Volume per atom and density for crystals of four elements

Calculated values of volume per atom and density are reported here for 8 crystals of four elements. They were obtained with UPET 0.3.1 at the PET-OMat-S level. We note that the mean atomic mass follows from the composition and was not computed.

```
crystal              mean atomic mass (u)  volume per atom (Å³)  density (g/cm³)
TiCoCuPt (P4mm)                      91.4                13.435             11.3
TaNiIr2Si4 (Pm)                      92.1                14.230             10.7
Mn6FePtN2 (P4/mmm)                   60.9                11.517              8.8
CaScTlN2 (R3m)                       63.5                16.313              6.5
GeSb2Te2Se2 (I-4m2)                 104.2                29.857              5.8
ZnCd6HgSe8 (P1)                      98.3                29.162              5.6
Al2InBiAs2 (P3m1)                    87.9                28.208              5.2
Ga5Sb3AsP (R3m)                      82.0                26.900              5.1
```

The values of volume per atom span the interval between 11.517 Å³, for Mn6FePtN2, and 29.857 Å³, for GeSb2Te2Se2. In most cases, a crystal whose volume per atom is larger has a density that is lower. The trend does not hold for GeSb2Te2Se2 and Ga5Sb3AsP. The volume per atom is larger for GeSb2Te2Se2 (29.857 Å³) than for Ga5Sb3AsP (26.900 Å³), but the density of GeSb2Te2Se2, 5.8 g/cm³, is higher than the 5.1 g/cm³ of Ga5Sb3AsP. That GeSb2Te2Se2 is denser than Ga5Sb3AsP in spite of its larger volume per atom is explained by the heavier atoms of GeSb2Te2Se2: its mean atomic mass is 104.2 u, against 82.0 u. With density defined as mean atomic mass over volume per atom, this is sufficient to reverse the order.